## Crystals of two elements: maximum zone-centre phonon frequency without LO shift, minimum optical phonon frequency and net spin moment per atom

The table lists the maximum zone-centre phonon frequency without LO shift, minimum optical phonon frequency and net spin moment per atom of 8 crystals of two elements. All values were calculated with PBEsol in Quantum ESPRESSO.

| crystal | max. phonon at Γ, no LO shift (cm⁻¹) | min. optical phonon at Γ (cm⁻¹) | net moment per atom (μB) |
|---|---|---|---|
| TiBr2 (fluorite) | 161.33 | 154.38 | 0.7 |
| FePt3 (Cu3Au type) | 195.42 | 110.45 | 1.1 |
| CoAg (NiAs type) | 235.81 | 62.21 | 0.9 |
| TiCl2 (fluorite) | 256.64 | 193.17 | 0.7 |
| CoCu2 (I4/mmm) | 257.81 | 155.92 | 0.5 |
| TiTa2 (cubic Laves) | 261.72 | 44.93 | 0.3 |
| Ni2Pd (I4/mmm) | 263.89 | 155.11 | 0.6 |
| CoRh (NiAs type) | 274.88 | 87.54 | 1.2 |

Is the net spin moment per atom related to the minimum optical phonon frequency here? The table shows no clear link. Now group the crystals. Those that contain titanium number 3. Their net spin moment per atom averages 0.6 μB, against 0.9 μB for the others.